For this exercise I calculated the effective hole mass and minimum direct gap of 6 crystals that contain niobium with WC, running SIESTA, and collected the results in the table below. Before these calculations, I relaxed the crystal structures with a different method, r2SCAN. The mean atomic mass column is taken from the formula, not from the calculations.

| crystal | structure | hole mass (mₑ) | minimum direct gap (eV) | mean atomic mass (u) |
|---|---|---|---|---|
| Ba3MgNb2O9 | P-3m1 | 1.216 | 2.9 | 51 |
| NbRhPb | half-Heusler | 0.417 | 1.0 | 134 |
| NbRhGe | half-Heusler | 0.401 | 1.0 | 89 |
| Nb2O5 | Pbam | 4.000 | 2.5 | 38 |
| NbRhSi | half-Heusler | 0.386 | 0.8 | 75 |
| ScNbPb2O6 | Amm2 | 0.596 | 2.7 | 65 |

Of all entries, Nb2O5 has the largest effective hole mass, at 4.000 mₑ, and NbRhSi the smallest, at 0.386 mₑ. A larger minimum direct gap tends to come with a larger effective hole mass here, although the pattern is not strict. There are exceptions, such as Ba3MgNb2O9 and Nb2O5: Ba3MgNb2O9 has the larger minimum direct gap (2.9 eV against 2.5 eV), yet its effective hole mass is smaller (1.216 mₑ against 4.000 mₑ). A mean effective hole mass of 1.937 mₑ holds for the 3 crystals that contain oxygen, and one of 0.401 mₑ for all others.